**Results for crystals of space group P3m1: densities of states near the Fermi level**

Here the calculated densities of states near the Fermi level are shown for 9 crystals of space group P3m1. The values come from rSCAN calculations carried out in VASP 6.6.1. The calculations start from structures that were relaxed earlier with PBEsol. Unlike the other columns, the mean atomic mass needs no calculation, since it is fixed by the formula alone.

\begin{tabular}{lrr}
\hline
crystal & DOS within 0.2 eV of the Fermi level (states/eV per atom) & mean atomic mass (u) \\
\hline
SiSn & 0.15 & 73.4 \\
In3Ni2Au2Sn3 & 0.30 & 121.2 \\
Si2GeSnC2 & 0.11 & 45.3 \\
VW2CN2 & 0.33 & 76.4 \\
NbW2CN2 & 0.31 & 83.4 \\
HfSiSnC & 0.53 & 84.3 \\
TaW2CN2 & 0.31 & 98.1 \\
Zr2HfCN2 & 0.27 & 66.8 \\
AlGaAsN & 0.09 & 46.4 \\
\hline
\end{tabular}

Looking at the density of states near the Fermi level column, HfSiSnC comes out on top with 0.53 states/eV per atom and AlGaAsN at the bottom with 0.09 states/eV per atom. The density of states near the Fermi level mostly follows the mean atomic mass, so that a higher mean atomic mass tends to come with a higher density of states near the Fermi level.

This does not hold for In3Ni2Au2Sn3 and VW2CN2. Although In3Ni2Au2Sn3 has the higher mean atomic mass of the two (121.2 u against 76.4 u), its density of states near the Fermi level is lower, at 0.30 states/eV per atom against 0.33 states/eV per atom. For NbW2CN2 the mean atomic mass is 83.4 u, and for HfSiSnC it is 84.3 u, which is almost the same. The density of states near the Fermi level, on the other hand, is 0.31 states/eV per atom for NbW2CN2 and 0.53 states/eV per atom for HfSiSnC.